Calculated Fermi velocity and density of states near the Fermi level of crystals of two elements

Using Quantum ESPRESSO with LDA, Fermi velocity and density of states near the Fermi level were computed for 14 crystals of two elements, and these values make up the table below. Structural relaxation was not part of these runs: it had been done before with PBE+D3(BJ). The mean atomic mass is not a calculated result: it follows directly from the formula.

```
crystal             mean atomic mass (u)  mean Fermi velocity (×10⁵ m/s)  DOS within 0.2 eV of the Fermi level (states/eV per atom)
PtTe2 (CdI2 type)                 150.09                            5.91                                                       0.43
TaSe2 (R-3m)                      112.96                            5.29                                                       0.53
TaSe2 (CdI2 type)                 112.96                            5.67                                                       0.49
WAs2 (I4/mmm)                     111.23                            5.66                                                       0.62
TaAs2 (I4/mmm)                    110.26                            8.98                                                       0.44
VTe2 (CdI2 type)                  102.05                            2.90                                                       0.89
InSe (zinc blende)                 96.90                            4.83                                                       0.59
FeTe (P4/nmm)                      91.72                            2.98                                                       0.78
NbSe2 (R-3m)                       83.62                            4.74                                                       0.59
TaS2 (R-3m)                        81.69                            5.34                                                       0.49
ScSe (wurtzite)                    61.96                            1.41                                                       1.76
NbS2 (R-3m)                        52.34                            4.58                                                       0.57
CuS (P4/nmm)                       47.80                            3.62                                                       0.85
FeS (P4/nmm)                       43.95                            3.08                                                       0.53
```

If the rows are compared pairwise, the one with the higher Fermi velocity usually has the lower density of states near the Fermi level. WAs2 runs against this trend. Its Fermi velocity is higher than that of FeS (5.66 ×10⁵ m/s against 3.08 ×10⁵ m/s), yet its density of states near the Fermi level is higher (0.62 states/eV per atom against 0.53 states/eV per atom).